## Point defects in crystals that contain iron, calculated change in volume per atom and distance to the site's neighbours

For 9 point defects in crystals that contain iron, the change in volume per atom and distance to the site's neighbours given below were calculated with PBEsol, using VASP.

```
crystal     crystal structure                      defect  change in volume (%)  mean distance to neighbours (Å)
Na4FeO4                   P-1                    6.25% Mg                  -1.1                           2.1003
MgFe2SnO6                  R3  Au-doped, cell of 40 atoms                   1.8                           2.2279
Fe2B                   I4/mcm  Co-doped, cell of 24 atoms                  -0.2                           2.4506
AlFeCo2                P4/mmm                      25% Mo                   2.5                           2.4788
FeSi                    P2_13                     12.5% P                  -0.4                           2.5261
Al2FeIr               Heusler                    12.5% Zn                   0.4                           2.5387
CrAl2FeCo4               R-3m                    12.5% Cd                   1.4                           2.5413
FeCoNiPt                 Pmmm                    12.5% Cu                   0.3                           2.5874
RbFe2As2               I4/mmm   K-doped, cell of 25 atoms                  -0.8                           3.7242
```

The distance to the site's neighbours does not vary in any consistent way with the change in volume per atom among these crystals. The 3 crystals in the table that contain aluminium differ in mean change in volume per atom from the others: 1.4 % compared with -0.1 %. Of the crystals listed, AlFeCo2 with 25% Mo has the largest change in volume per atom (2.5 %) and Na4FeO4 with 6.25% Mg the smallest (-1.1 %).